### Electron–phonon coupling constant, density and transverse speed of sound of crystals that contain nickel

The table below holds 20 crystals that contain nickel. Its columns give the electron–phonon coupling constant, density and transverse speed of sound. The values come from calculations with PBEsol in the unnamed code. A caution applies here. The calculations say nothing about whether each crystal can be made. Some are known only on paper.

```
crystal                electron–phonon coupling λ  density (g/cm³)  transverse speed of sound (km/s)
In4NiAg (P4/mmm)                              0.3             8.19                             1.848
In2Ni2Au (P3m1)                               0.3            10.89                             2.001
NiAgSn2 (P-3m1)                               0.3             8.68                             2.085
InNiSb (half-Heusler)                         0.2             8.29                             2.126
Ni2Pt2SiGe (P4mm)                             0.1            12.98                             2.167
Ni3AuSn2 (P6/mmm)                             0.2            10.32                             2.267
Ti2NiW (P4/mmm)                               0.5             9.76                             2.533
InNi6Sn (P-6m2)                               0.1             9.77                             2.697
CoNiW2 (Pmmm)                                 0.3            15.71                             2.911
Ni6Cu2C (Fm-3m)                               0.0             8.93                             2.918
Al3CoNiPt (P4mm)                              0.4             8.77                             2.928
NiCuRu2 (P3m1)                                0.4            10.89                             3.095
ZrNiGe2 (P4/nmm)                              0.3             7.77                             3.179
Al3NiCuIr (P4mm)                              0.2             8.65                             3.256
AlNi5As (P4/mmm)                              0.1             7.98                             3.341
ScNiGe (P-62m)                                0.3             6.52                             3.408
AlNi2Cu (P4/mmm)                              0.1             7.75                             3.435
ZrNi6Si4 (P-6m2)                              0.4             7.02                             3.522
Al3CoNiRu (P4mm)                              0.1             6.84                             4.038
Al3NiCu (P3m1)                                0.1             4.84                             4.256
```

Crystals with a higher transverse speed of sound mostly have a lower density. This is a tendency, not a strict rule. One exception is NiCuRu2 against In4NiAg. NiCuRu2 has the higher transverse speed of sound (3.095 km/s against 1.848 km/s). Yet its density is higher: 10.89 g/cm³ against 8.19 g/cm³. Likewise, compare CoNiW2 with NiAgSn2. The transverse speed of sound of CoNiW2 is 2.911 km/s, and that of NiAgSn2 is 2.085 km/s. The higher transverse speed of sound belongs to CoNiW2. The density of CoNiW2 is nevertheless higher, with 15.71 g/cm³ against 8.68 g/cm³. InNiSb and Ni2Pt2SiGe have nearly the same transverse speed of sound: 2.126 km/s and 2.167 km/s. Their density differs clearly: 8.29 g/cm³ against 12.98 g/cm³. The mean transverse speed of sound is 3.542 km/s for the 6 crystals that contain aluminium. It is 2.626 km/s for the others. The range of the transverse speed of sound runs from 1.848 km/s for In4NiAg to 4.256 km/s for Al3NiCu.